Sheets that contain bismuth: ionisation energy and mean nearest-neighbour distance

For 7 sheets that contain bismuth, the table gives the ionisation energy and mean nearest-neighbour distance as calculated with PBE+D4. The calculations were run in VASP.

| crystal | form | ionisation energy (eV) | mean nearest-neighbour distance (Å) |
|---|---|---|---|
| Bi2Te3 | 3 layers | 4.92 | 3.099 |
| Bi2Te2Se | 3 layers | 5.02 | 3.054 |
| BiSbTe3 | single layer | 5.11 | 3.035 |
| Bi2Se3 | turned 180°, Se over Bi | 5.60 | 2.900 |
| Bi2Se2S | turned 180°, Se over Bi | 5.64 | 2.874 |
| Bi2S3 | single layer | 6.41 | 2.776 |
| BiClO | single layer | 7.42 | 2.568 |

- BiClO has the highest ionisation energy in the table, 7.42 eV, and Bi2Te3 the lowest, 4.92 eV.
- Ranking the table by mean nearest-neighbour distance gives exactly the ranking by ionisation energy reversed, with no crystal out of place.
- For the 3 crystals that contain tellurium, the average ionisation energy is 5.02 eV. For all the others it is 6.27 eV.